Notes on crystals with the zinc-blende structure: volume per atom and density

We consider 10 crystals with the zinc-blende structure. Their volume per atom and density were computed in UPET at the PET-MAD-S 1.6 level and are listed below. The mean atomic mass depends only on the formula. It is therefore not an outcome of the calculations.

```json
[
  {"crystal": "SiGe", "volume per atom (Å³)": 21.4, "mean atomic mass (u)": 50.36, "density (g/cm³)": 3.905},
  {"crystal": "CsCl", "volume per atom (Å³)": 57.5, "mean atomic mass (u)": 84.18, "density (g/cm³)": 2.429},
  {"crystal": "InSi", "volume per atom (Å³)": 27.6, "mean atomic mass (u)": 71.45, "density (g/cm³)": 4.306},
  {"crystal": "TaC", "volume per atom (Å³)": 14.0, "mean atomic mass (u)": 96.48, "density (g/cm³)": 11.463},
  {"crystal": "AgCl", "volume per atom (Å³)": 26.9, "mean atomic mass (u)": 71.66, "density (g/cm³)": 4.419},
  {"crystal": "SiSn", "volume per atom (Å³)": 27.4, "mean atomic mass (u)": 73.40, "density (g/cm³)": 4.449},
  {"crystal": "CdSe", "volume per atom (Å³)": 28.9, "mean atomic mass (u)": 95.69, "density (g/cm³)": 5.505},
  {"crystal": "HfC", "volume per atom (Å³)": 15.9, "mean atomic mass (u)": 95.25, "density (g/cm³)": 9.976},
  {"crystal": "WC", "volume per atom (Å³)": 12.8, "mean atomic mass (u)": 97.93, "density (g/cm³)": 12.671},
  {"crystal": "AgS", "volume per atom (Å³)": 22.5, "mean atomic mass (u)": 69.97, "density (g/cm³)": 5.160}
]
```

The volume per atom spans a range from 12.8 Å³ for WC to 57.5 Å³ for CsCl. An inverse trend is visible. Crystals with a higher density mostly show a smaller volume per atom. CdSe is an exception. Its density is higher than that of SiGe (5.505 g/cm³ against 3.905 g/cm³). Yet its volume per atom, 28.9 Å³, is larger than that of SiGe, 21.4 Å³. For CdSe, the mean atomic mass is 95.69 u. For SiGe, it is 50.36 u. This difference outweighs the larger volume per atom of CdSe. As a result, CdSe is the denser crystal. We may divide the table into two groups. The 3 crystals that contain carbon have a mean volume per atom of 14.2 Å³. The others have one of 30.3 Å³.